# Point defects in crystals that contain silicon compared by change in volume per atom and distance to the site's neighbours

The table lists 9 point defects in crystals that contain silicon with their change in volume per atom and distance to the site's neighbours. We calculate all values with r2SCAN in the unnamed code.

| crystal | crystal structure | defect | change in volume (%) | mean distance to neighbours (Å) |
|---|---|---|---|---|
| NbSi2 | P6_422 | Ti-doped, cell of 27 atoms | -0.42 | 2.686 |
| RuSi | P2_13 | Cu-doped, cell of 64 atoms | -0.30 | 2.672 |
| W2Si3Ge | Cmmm | Mo-doped, cell of 24 atoms | -0.03 | 2.616 |
| MgSiP2 | I-42d | In-doped, cell of 40 atoms | 0.05 | 2.575 |
| CaSi2 | R-3m | 3.12% Sb, −1.2% biaxial strain in the (0001) plane | 0.52 | 2.579 |
| Si9Ge | R3m | Al-doped, cell of 40 atoms | 0.68 | 2.430 |
| MoSi2 | P6_222 | Nb-doped, cell of 27 atoms | 0.97 | 2.637 |
| Si2Ge2SnC | Cm | 16.7% Bi | 1.07 | 2.363 |
| SiC | zinc blende | 6.25% Br | 4.72 | 2.465 |

Ti-doped NbSi2 shows the smallest change in volume per atom, -0.42 %. SiC with 6.25% Br shows the largest, 4.72 %. The distance to the site's neighbours and the change in volume per atom tend to move in opposite directions. A larger distance to the site's neighbours usually goes with a smaller change in volume per atom. In-doped MgSiP2 has a distance to the site's neighbours of 2.575 Å and a change in volume per atom of 0.05 %. Nb-doped MoSi2 has a larger distance to the site's neighbours, 2.637 Å. Its change in volume per atom, 0.97 %, is nonetheless larger. This pair goes against the trend.